Calculated volume per atom and density of crystals with the cubic perovskite structure

Calculated values of volume per atom and density for 17 crystals with the cubic perovskite structure follow. Method: TPSS. Program: VASP 6.6.1. Mean atomic mass: from the formula, not computed.

| crystal | mean atomic mass (u) | volume per atom (Å³) | density (g/cm³) |
|---|---|---|---|
| KMgF3 | 24.08 | 13.01 | 3.07 |
| CaTiO3 | 27.19 | 11.65 | 3.88 |
| MgZrO3 | 32.71 | 13.78 | 3.94 |
| CaZrO3 | 35.86 | 14.07 | 4.23 |
| SrTiO3 | 36.70 | 12.13 | 5.02 |
| SrGeO3 | 41.65 | 11.39 | 6.07 |
| LaAlO3 | 42.78 | 10.90 | 6.52 |
| CsMgF3 | 42.84 | 14.95 | 4.76 |
| TiSnO3 | 42.91 | 12.10 | 5.89 |
| SrZrO3 | 45.37 | 14.44 | 5.22 |
| SrNbO3 | 45.70 | 13.64 | 5.57 |
| ZrSnO3 | 51.59 | 14.34 | 5.97 |
| BaZrO3 | 55.31 | 14.96 | 6.14 |
| CsCdCl3 | 70.33 | 29.97 | 3.90 |
| RbGeBr3 | 79.56 | 34.49 | 3.83 |
| RbSnBr3 | 88.78 | 40.34 | 3.65 |
| CsPbI3 | 144.16 | 52.44 | 4.56 |

LaAlO3 sits at the bottom in volume per atom with 10.90 Å³. CsPbI3 sits at the top with 52.44 Å³. A higher mean atomic mass mostly goes with a larger volume per atom in this table. LaAlO3 runs against this: its mean atomic mass is higher than that of KMgF3 (42.78 u against 24.08 u), yet its volume per atom is smaller (10.90 Å³ against 13.01 Å³). Likewise, TiSnO3 has a higher mean atomic mass than CaZrO3 (42.91 u, 35.86 u), and still its volume per atom of 12.10 Å³ is smaller than the 14.07 Å³ found for CaZrO3. The mean volume per atom is 13.04 Å³ among the 11 crystals that contain oxygen and 30.87 Å³ among the others.